**Crystals that contain selenium: minimum direct gaps**

The minimum direct gaps of 14 crystals that contain selenium were calculated with LDA. The program was VASP. The results are in the table. Before these calculations, the structures had been relaxed with PBE. Note the mean atomic mass column. It is taken from the formula, not from the calculations.

| crystal | structure | minimum direct gap (eV) | mean atomic mass (u) |
|---|---|---|---|
| Na2SeO4 | Fddd | 3.195 | 26.99 |
| Al2SeS | Pmn2_1 | 1.634 | 41.25 |
| BeSe | wurtzite | 3.875 | 43.99 |
| Zn8SeS7 | P3m1 | 1.284 | 51.65 |
| Mg4Te3Se | P3m1 | 1.755 | 69.87 |
| LiInSe2 | I-42d | 1.385 | 69.93 |
| ZnCd2SeS2 | P3m1 | 0.778 | 72.22 |
| Zn5TeSe3S | Imm2 | 0.749 | 72.35 |
| ZnSe2 | Pa-3 | 0.819 | 74.44 |
| KInSe2 | I-42d | 1.198 | 77.97 |
| Cd4SeS3 | Cm | 0.636 | 78.10 |
| Hf4SeS7 | R3m | 0.409 | 84.78 |
| ZnPbSeS | R3m | 1.309 | 95.90 |
| Pb3SeS2 | P-3m1 | 0.310 | 127.45 |

The minimum direct gap ranges from 0.310 eV for Pb3SeS2 to 3.875 eV for BeSe. As a rule, the minimum direct gap is smaller in the crystals whose mean atomic mass is higher. The rule is not strict.

ZnPbSeS has a higher mean atomic mass than Zn5TeSe3S (95.90 u against 72.35 u). Yet its minimum direct gap is larger: 1.309 eV against 0.749 eV. 8 crystals in the table contain sulfur. Their mean minimum direct gap is 0.889 eV. The other crystals have a mean minimum direct gap of 2.038 eV.